The table lists the Debye temperature, mean nearest-neighbour distance and shear modulus of 7 crystals that contain molybdenum. All values were calculated with MACE-MPA-0 in MACE.

```
crystal,structure,elastic Debye temperature (K),mean nearest-neighbour distance (Å),shear modulus (GPa)
Ta4WMo5,P4/mmm,342.1,2.7783,94.2
Pd3Rh5Mo,Imm2,401.2,2.6920,101.9
TiWMoSi3,Amm2,508.5,2.6255,110.5
CrMoP2,P-6m2,606.2,2.3782,123.5
PdRh7Mo,Imm2,445.9,2.6738,126.0
VMoP2,Imm2,636.0,2.3896,135.6
WMoSi2Ge2,P4/mmm,550.8,2.6391,153.3
```

The Debye temperature is highest for VMoP2 (636.0 K). It is lowest for Ta4WMo5 (342.1 K). A higher Debye temperature usually means a smaller mean nearest-neighbour distance in this table. The link is a tendency, not an exact one. One exception is VMoP2 against CrMoP2. VMoP2 has the higher Debye temperature (636.0 K against 606.2 K). Yet its mean nearest-neighbour distance is larger: 2.3896 Å against 2.3782 Å.